The lattice parameter c and mean nearest-neighbour distance in this table came from PBE calculations run in GPAW 26.7.0, one for each of the 8 crystals with the hcp structure.

```
crystal   c (Å)  mean nearest-neighbour distance (Å)
Sb       5.2832                               3.3098
Au       4.8627                               2.9238
Nb       5.2374                               2.8618
Al       4.7517                               2.8424
Pt       4.7599                               2.7627
Mo       4.8828                               2.7569
V        4.6814                               2.6200
Mn       4.0282                               2.4729
```

As a tendency rather than a strict rule, the crystals with the larger mean nearest-neighbour distances also had the larger lattice parameters c. An exception we marked was Al. Its mean nearest-neighbour distance of 2.8424 Å was larger than the 2.7569 Å of Mo, but its lattice parameter c of 4.7517 Å came out smaller than the 4.8828 Å of Mo. The largest mean nearest-neighbour distance in the table belonged to Sb (3.3098 Å), and the smallest mean nearest-neighbour distance belonged to Mn (2.4729 Å).